## Minimum direct gap, ionisation energy and electron affinity of films that contain silicon

For 9 films that contain silicon, minimum direct gap, ionisation energy and electron affinity were calculated with PBEsol+D3(BJ), using GPAW. All geometries come from an earlier relaxation with PBE.

```
crystal        crystal structure                   film  minimum direct gap (eV)  ionisation energy (eV)  electron affinity (eV)
SiO2(0001)                P3_221                  5.5 Å                      3.5                   8.307                    4.86
SiGeO4(100)                 Cmmm                 12.3 Å                      2.4                   7.995                    5.64
SnSiO4(010)                 Cmmm                  9.8 Å                      1.2                   7.054                    5.85
SiS2(110)                  I-42d                 10.0 Å                      2.4                   6.752                    4.33
MgSiO3(001)                 C2/c                  9.9 Å                      2.9                   6.187                    3.36
ZnSiN2(11-20)                R3m                  6.1 Å                      1.5                   5.721                    4.32
SiC(10-10)                P6_3mc       10.7 Å, H-capped                      2.5                   4.860                    2.33
Si2SO3(100)                    –  8 Å, S at the surface                      1.4                   4.357                    3.77
SiPbC2(11-20)                R3m                  6.8 Å                      0.3                   3.906                    3.72
```

- Where the electron affinity is larger, the ionisation energy is usually higher too.
- SnSiO4(010) does not fit this trend. Its electron affinity is larger than that of SiO2(0001) (5.85 eV against 4.86 eV), yet its ionisation energy is lower (7.054 eV against 8.307 eV).
- Among the 5 crystals that contain oxygen, the mean electron affinity is 4.70 eV. Among the others it is 3.68 eV.
- Of all crystals here, SnSiO4(010) has the largest electron affinity and SiC(10-10) the smallest.